Here we collect 15 crystals of space group F-43m. For each, the maximum atomic spin moment and degree of spin polarisation near the Fermi level were calculated with r2SCAN, using VASP. We take the crystal structures as relaxed earlier with PBE.

| crystal | max. spin moment of an atom (μB) | degree of spin polarisation (%) |
|---|---|---|
| BaSrHfRuO6 | 1.443 | 100 |
| SrCaDySbO6 | 4.832 | 100 |
| SrDyCdSbO6 | 5.006 | 91 |
| CoW2Si | 1.199 | 65 |
| MnAlPtSn | 3.981 | 64 |
| CaNbFePbO6 | 1.821 | 53 |
| MnCoNiPb | 3.884 | 46 |
| LaNdCrGa6 | 3.034 | 37 |
| GaNiPtRe | 1.572 | 22 |
| SrCrPbBiSe6 | 2.902 | 22 |
| TaNbCo4 | 1.466 | 14 |
| MnCoNiSi | 3.655 | 8 |
| MnAlCoSn | 3.559 | 3 |
| LaLuCrGa6 | 2.877 | 2 |
| CoRe2Si | 1.708 | 2 |

For this set of crystals, the degree of spin polarisation near the Fermi level and the maximum atomic spin moment vary without any clear link between them. If we separate out the 4 crystals that contain oxygen, their degree of spin polarisation near the Fermi level averages 86 %. For the rest, the average is 26 %. CoW2Si and MnAlPtSn have nearly the same degree of spin polarisation near the Fermi level (65 % and 64 %), yet their values of maximum atomic spin moment differ clearly: 1.199 μB against 3.981 μB.